**Formation energies of crystals that contain titanium: calculated values**

Calculations with r2SCAN in GPAW 26.7.0 were made for 9 crystals that contain titanium, and the formation energies obtained from them are listed below. No calculation was needed for the mean atomic mass, which was obtained from the formula of each crystal.

| crystal | structure | formation energy (eV/atom) | mean atomic mass (u) |
|---|---|---|---|
| Ti3Ir | Pm-3n | -0.61 | 83.96 |
| Ti3Cu5IrW | Amm2 | -0.09 | 83.74 |
| TiTaSi2 | P2_1/m | -0.63 | 71.25 |
| TiAlWC | P6_3mc | -0.53 | 67.67 |
| Ti2NbCo8Cu | Pmm2 | 0.00 | 60.30 |
| Hf2Ti5N7 | C2/m | -1.89 | 49.60 |
| Sr2TiSnO6 | P4/mmm | -2.94 | 43.78 |
| Ti2Si3Ge | C2 | -0.47 | 42.10 |
| ZrTi7Si8 | Pmmm | -0.52 | 40.69 |

The highest formation energy in the table was that of Ti2NbCo8Cu, 0.00 eV/atom, and the lowest was that of Sr2TiSnO6, -2.94 eV/atom. Between the formation energy and the mean atomic mass, no clear relation could be made out for these crystals. For TiAlWC and ZrTi7Si8, the formation energy was almost the same (-0.53 eV/atom and -0.52 eV/atom), while the mean atomic mass was not (67.67 u and 40.69 u).